Table of maximum atomic spin moment and distance to the site's neighbours: nickel-doped crystals

For 13 nickel-doped crystals, the maximum atomic spin moment and distance to the site's neighbours given here were computed at the r2SCAN+rVV10 level using the unnamed code.

| crystal | crystal structure | defect | max. spin moment of an atom (μB) | mean distance to neighbours (Å) |
|---|---|---|---|---|
| AlN | zinc blende | Ni-doped, cell of 54 atoms | 1.7 | 1.937 |
| GaN | wurtzite | Ni-doped, cell of 36 atoms | 1.8 | 1.939 |
| ZnGa2O4 | spinel | Ni-doped, cell of 28 atoms | 1.6 | 1.956 |
| MgAl2O4 | Cmcm | Ni-doped, cell of 70 atoms | 0.9 | 1.957 |
| LiNbO3 | R-3 | Ni-doped, cell of 40 atoms | 1.4 | 2.106 |
| Li2O | Pnma | Ni-doped, cell of 48 atoms | 0.9 | 2.153 |
| InCuSe2 | I-42d | Ni-doped, cell of 32 atoms | 0.8 | 2.351 |
| Fe3Ge | Fm-3m | Ni-doped, cell of 32 atoms | 2.7 | 2.481 |
| GaFe3 | Fm-3m | Ni-doped, cell of 32 atoms | 2.7 | 2.483 |
| Rh3Se8 | R-3 | Ni-doped, cell of 33 atoms | 1.1 | 2.496 |
| CuRh2Si | Heusler | Ni-doped, cell of 32 atoms | 0.9 | 2.501 |
| ZnTe | wurtzite | Ni-doped, cell of 36 atoms | 1.2 | 2.551 |
| CoRh | R-3m | Ni-doped, cell of 32 atoms | 2.2 | 2.566 |

The distances to the site's neighbours and maximum atomic spin moments listed here do not follow each other in any evident way. For the 3 entries that contain rhodium, the distance to the site's neighbours averages 2.521 Å. The corresponding mean for the other entries is 2.191 Å. With distances to the site's neighbours of 2.481 Å and 2.496 Å, Ni-doped Fe3Ge and Ni-doped Rh3Se8 are nearly alike in this respect, but their maximum atomic spin moments, 2.7 μB and 1.1 μB, are clearly apart. The distance to the site's neighbours is largest for Ni-doped CoRh and smallest for Ni-doped AlN, with values of 2.566 Å and 1.937 Å respectively.